This table reports calculated outward shift of the neighbours and gap between filled and empty levels for 8 point defects in crystals that contain oxygen. The calculations were made with r2SCAN in VASP 6.6.1.

```
crystal    crystal structure                                               defect  mean outward shift of neighbours (Å)  gap between filled and empty levels (eV)
Li3TaO4                I-43m  O vacancy (next to 3 Li and 3 Ta), cell of 31 atoms                                  0.03                                     1.990
In2O3                    R3m            O vacancy (site 3 of 3), cell of 34 atoms                                  0.12                                     0.000
MgZn2CdO4                 Pm                  Cd-on-Mg antisite, cell of 32 atoms                                  0.20                                     1.042
Ru2Bi2O7               Fd-3m                  Bi-on-Ru antisite, cell of 44 atoms                                  0.24                                     0.000
Rb3NbO8                I-42m          Rb vacancy (12-fold site), cell of 23 atoms                                  0.06                                     0.000
HfO2                I4_1/amd                         Hf vacancy, cell of 29 atoms                                  0.19                                     0.994
ZrHf3O8                I-42m    Zr-on-Hf antisite (8-fold site), cell of 24 atoms                                  0.01                                     4.927
LiHO                       –                   O vacancy, sheet, cell of 23 atoms                                 -1.02                                     4.017
```

Where one crystal has a larger outward shift of the neighbours than another, its gap between filled and empty levels is in most cases smaller. The tendency does not hold for the Cd-on-Mg antisite in MgZn2CdO4 and the Rb vacancy in Rb3NbO8. The outward shift of the neighbours is 0.20 Å for the Cd-on-Mg antisite in MgZn2CdO4 and 0.06 Å for the Rb vacancy in Rb3NbO8, so it is larger for the Cd-on-Mg antisite in MgZn2CdO4, whereas the gap between filled and empty levels of the Cd-on-Mg antisite in MgZn2CdO4 (1.042 eV) is larger than that of the Rb vacancy in Rb3NbO8 (0.000 eV). The Bi-on-Ru antisite in Ru2Bi2O7 has the largest outward shift of the neighbours in the table, at 0.24 Å, while the O vacancy in LiHO has the smallest, at -1.02 Å.